### Computed values of change in volume per atom and distance to the site's neighbours, selenium-doped crystals

Listed below are the change in volume per atom and distance to the site's neighbours of 16 selenium-doped crystals, as calculated with r2SCAN in the unnamed code.

```
crystal    crystal structure                      defect  change in volume (%)  mean distance to neighbours (Å)
MnB2                  P6/mmm  Se-doped, cell of 24 atoms                 14.08                             2.01
CaMoO4                I4_1/a  Se-doped, cell of 24 atoms                  8.93                             2.29
Mg2SiO4               spinel  Se-doped, cell of 28 atoms                  8.14                             2.13
SiO2                  P3_221  Se-doped, cell of 27 atoms                  7.84                             2.24
HfTi2CN2              I4/mmm  Se-doped, cell of 30 atoms                  5.22                             2.49
Zn2PN3                Cmc2_1  Se-doped, cell of 36 atoms                  4.75                             2.32
Ga4PN3                 P-43m  Se-doped, cell of 32 atoms                  4.73                             2.44
Ta2W2CN3                P3m1  Se-doped, cell of 32 atoms                  4.02                             2.39
ZnSnO3                   R-3  Se-doped, cell of 40 atoms                  2.21                             2.48
Al4C3                   R-3m  Se-doped, cell of 49 atoms                  1.75                             1.79
NbSnS2              P6_3/mmc  Se-doped, cell of 32 atoms                  0.81                             2.58
Nb4As3P                   Cm  Se-doped, cell of 48 atoms                  0.44                             2.62
Sb3Te2                  R-3m  Se-doped, cell of 65 atoms                 -0.37                             3.26
Th2BrN2Cl             P2_1/m  Se-doped, cell of 24 atoms                 -0.82                             3.55
CdTe             zinc blende  Se-doped, cell of 32 atoms                 -1.22                             2.69
AlCdBiTe                 R3m  Se-doped, cell of 28 atoms                 -1.43                             2.65
```

Looking at the change in volume per atom column, the values range from -1.43 % for Se-doped AlCdBiTe up to 14.08 % for Se-doped MnB2. In most cases, the crystal with the larger change in volume per atom has the smaller distance to the site's neighbours. An exception: Se-doped HfTi2CN2 has a change in volume per atom of 5.22 % and Se-doped Al4C3 one of 1.75 %, so the change in volume per atom of Se-doped HfTi2CN2 is larger. Even so, the distance to the site's neighbours of Se-doped HfTi2CN2 (2.49 Å) is larger than that of Se-doped Al4C3 (1.79 Å). The 3 crystals that contain tellurium have a mean change in volume per atom of -1.01 %, while the others average 4.78 %.